Calculated values only: Fermi velocity and density of states near the Fermi level of 7 crystals of space group Imm2, obtained with SIESTA at the LDA level. The crystal structures were relaxed beforehand with PBEsol. Mean atomic masses come from the formulas, not from the calculations.

```
crystal  mean atomic mass (u)  mean Fermi velocity (×10⁵ m/s)  DOS within 0.2 eV of the Fermi level (states/eV per atom)
Ni3Au                   93.26                            1.72                                                        1.7
CoNiRu                  72.90                            2.53                                                        1.2
Co3Pd                   70.80                            3.23                                                        0.9
Ti2SiC                  33.96                            2.10                                                        0.9
FeNiPd                  73.65                            3.68                                                        0.7
NiPtMo                 116.57                            4.26                                                        0.7
WMoN2                   76.95                            5.93                                                        0.5
```

At 1.7 states/eV per atom, the density of states near the Fermi level of Ni3Au is the highest in the set, while WMoN2 sits at the bottom with 0.5 states/eV per atom. The Fermi velocity mostly runs against the density of states near the Fermi level here, with some exceptions. Not every pair fits. CoNiRu has 1.2 states/eV per atom for the density of states near the Fermi level and Ti2SiC has 0.9 states/eV per atom, but the Fermi velocity of CoNiRu (2.53 ×10⁵ m/s) is higher than that of Ti2SiC (2.10 ×10⁵ m/s).